Table of Young's modulus and volume per atom for crystals that contain indium

For 9 crystals that contain indium, the table gives the Young's modulus and volume per atom as calculated in UPET at the PET-MAD-S 1.6+D3(BJ) level.

```
crystal             Young's modulus (GPa)  volume per atom (Å³)
Ga2In2Sb2AsP (P1)                    76.6                 27.22
In5As3P2 (Imm2)                      68.5                 26.91
GaInSe2 (P-3m1)                      44.1                 26.87
AlIn3SbAsP2 (Pmm2)                   76.5                 26.53
ScInN2 (Pna2_1)                     123.6                 14.80
Y2Sc2GaInN6 (C2)                    156.5                 12.34
Sc2InN3 (Immm)                      324.7                 11.63
Sc4AlGa2InN8 (Cm)                   328.3                 10.47
ScAl2InN4 (R-3m)                    386.7                  9.96
```

There is a tendency for the Young's modulus to be lower when the volume per atom is larger. Ga2In2Sb2AsP and GaInSe2 go against this tendency. Ga2In2Sb2AsP has the larger volume per atom (27.22 Å³ against 26.87 Å³), yet its Young's modulus is higher: 76.6 GPa against 44.1 GPa. The Young's modulus ranges from 44.1 GPa for GaInSe2 to 386.7 GPa for ScAl2InN4. For the 5 entries that contain scandium, the mean Young's modulus comes to 264.0 GPa. The other entries average 66.4 GPa.